Reading a table of Fermi velocity and density of states near the Fermi level for crystals of space group Pmm2

We calculated the Fermi velocity and density of states near the Fermi level of 10 crystals of space group Pmm2 with PBE, running the calculations in VASP. The table gathers the results.

| crystal | mean Fermi velocity (×10⁵ m/s) | DOS within 0.2 eV of the Fermi level (states/eV per atom) |
|---|---|---|
| ScHf2Nb | 2.9 | 0.941 |
| MnCoPdPt | 3.0 | 0.843 |
| VWC2 | 2.9 | 0.750 |
| ScGa2Mo | 3.0 | 0.730 |
| Ir2RuW | 4.8 | 0.612 |
| TaRuP2 | 3.9 | 0.503 |
| LiNbSO | 2.9 | 0.313 |
| AlInSbN | 7.3 | 0.308 |
| Zn3Cd | 11.1 | 0.268 |
| SiGe2C | 9.1 | 0.230 |

Sort the rows by Fermi velocity and the density of states near the Fermi level mostly drops as you go, so a higher Fermi velocity usually means a lower density of states near the Fermi level. The trend breaks for MnCoPdPt and LiNbSO: MnCoPdPt has a higher Fermi velocity (3.0 ×10⁵ m/s, against 2.9 ×10⁵ m/s for LiNbSO), but the density of states near the Fermi level of MnCoPdPt is higher, at 0.843 states/eV per atom against 0.313 states/eV per atom.